Crystals that contain oxygen: mean nearest-neighbour distance and maximum zone-centre phonon frequency without LO shift

Below are 16 crystals that contain oxygen with their mean nearest-neighbour distance and maximum zone-centre phonon frequency without LO shift, all calculated with MACE-MPA-0 using MACE.

```
crystal,mean nearest-neighbour distance (Å),"max. phonon at Γ, no LO shift (cm⁻¹)"
SrFe2SnO6 (P4/mmm),2.117,522
ZnIn2SnO6 (R3),2.077,595
La4AlCuO8 (C2/m),2.100,641
BaTi2SnO6 (P4/mmm),2.148,648
Cr2MoO9 (Cmmm),1.852,689
MgHfO3 (C2/m),1.982,706
HfSnPb2O6 (I4/m),2.201,722
Sr3Sc2HfO9 (P-3m1),2.224,724
K4BiAsO5 (Amm2),2.249,751
ScTaO4 (P2_1),2.034,792
Ti2SiPbO6 (P4mm),1.916,795
Na3NbO8 (I-42m),1.772,854
BeAg2SiO4 (Pc),1.839,911
SiAs2O7 (P6_3/m),1.718,987
HfSiO4 (F-43m),1.683,1001
FeBO3 (R-3c),1.521,1101
```

The mean nearest-neighbour distance ranges from 1.521 Å for FeBO3 to 2.249 Å for K4BiAsO5. As a tendency, the mean nearest-neighbour distance is smaller where the maximum zone-centre phonon frequency without LO shift is higher. The tendency does not hold for K4BiAsO5 against ZnIn2SnO6. With a maximum zone-centre phonon frequency without LO shift of 751 cm⁻¹ against 595 cm⁻¹, K4BiAsO5 still has a mean nearest-neighbour distance of 2.249 Å, which is larger than the 2.077 Å of ZnIn2SnO6. Likewise, Sr3Sc2HfO9 has a higher maximum zone-centre phonon frequency without LO shift than La4AlCuO8, 724 cm⁻¹ compared with 641 cm⁻¹, and still its mean nearest-neighbour distance is larger, 2.224 Å compared with 2.100 Å.